# Crystals with the rutile structure: calculated densities of states near the Fermi level

For 7 crystals with the rutile structure, the following table gives the densities of states near the Fermi level. These values come from calculations with PBEsol, carried out in FLEUR. It should be kept in mind that the geometries come from a prior relaxation with r2SCAN. The mean atomic mass requires no calculation of the crystal at all, since it follows from the formula.

```
crystal  mean atomic mass (u)  DOS within 0.2 eV of the Fermi level (states/eV per atom)
Ti2N                    36.58                                                      0.497
Zr2N                    65.48                                                      0.519
IrO2                    74.74                                                      0.475
VO2                     27.65                                                      0.511
TiS2                    37.33                                                      0.119
RuO2                    44.36                                                      0.589
Hf2N                   123.66                                                      0.409
```

The density of states near the Fermi level ranges from 0.119 states/eV per atom for TiS2 up to 0.589 states/eV per atom for RuO2, so these two crystals mark the lowest and the highest density of states near the Fermi level in the table. In this table, the mean atomic mass and the density of states near the Fermi level show no clear relation to each other. Along Ti2N 0.497 states/eV per atom, Zr2N 0.519 states/eV per atom, Hf2N 0.409 states/eV per atom, where only one element changes down its group, the density of states near the Fermi level changes direction along the way rather than moving steadily. If we separate out the 3 crystals that contain oxygen, their mean density of states near the Fermi level is 0.525 states/eV per atom, while the others average 0.386 states/eV per atom.